## Results for crystals of three elements: volume per atom, formation energy and density

The table lists the volume per atom, formation energy and density of 10 crystals of three elements, calculated with MACE-MPA-0 in MACE. The column for the mean atomic mass is derived from the chemical formula of each crystal.

\begin{tabular}{lrrrr}
\hline
crystal & volume per atom (Å³) & formation energy (eV/atom) & mean atomic mass (u) & density (g/cm³) \\
\hline
AlFe2W (Heusler) & 12.4 & -0.214 & 81 & 10.779 \\
Zn3CdSe4 (P-43m) & 25.3 & -0.693 & 78 & 5.131 \\
ZrSiGe2 (P3m1) & 24.2 & 0.163 & 66 & 4.536 \\
Ti4CuAg (P4/mmm) & 16.3 & -0.087 & 60 & 6.166 \\
Fe6Ge2B (P-62m) & 11.2 & -0.147 & 55 & 8.089 \\
Al2CoRu (I4\_1/amd) & 12.7 & -0.635 & 53 & 6.993 \\
YNi2Si2 (I4/mmm) & 15.2 & -0.863 & 52 & 5.728 \\
ZnCdO2 (Pm) & 11.9 & -1.250 & 52 & 7.330 \\
KIO4 (F-43m) & 24.0 & -0.788 & 38 & 2.656 \\
ScGaN2 (P-4m2) & 13.1 & -1.002 & 36 & 4.505 \\
\hline
\end{tabular}

Among the listed crystals, the density of AlFe2W is highest and that of KIO4 is lowest, with 10.779 g/cm³ and 2.656 g/cm³ respectively. For most crystals in the table, a larger volume per atom is accompanied by a lower density. One deviation is found for Zn3CdSe4 and KIO4. The volume per atom is 25.3 Å³ for Zn3CdSe4 and 24.0 Å³ for KIO4, while the density is 5.131 g/cm³ and 2.656 g/cm³, so the density of Zn3CdSe4 is higher despite its larger volume per atom. Although Zn3CdSe4 has the larger volume per atom, it is the denser of the two because its atoms are heavier on average: 78 u against 38 u for KIO4.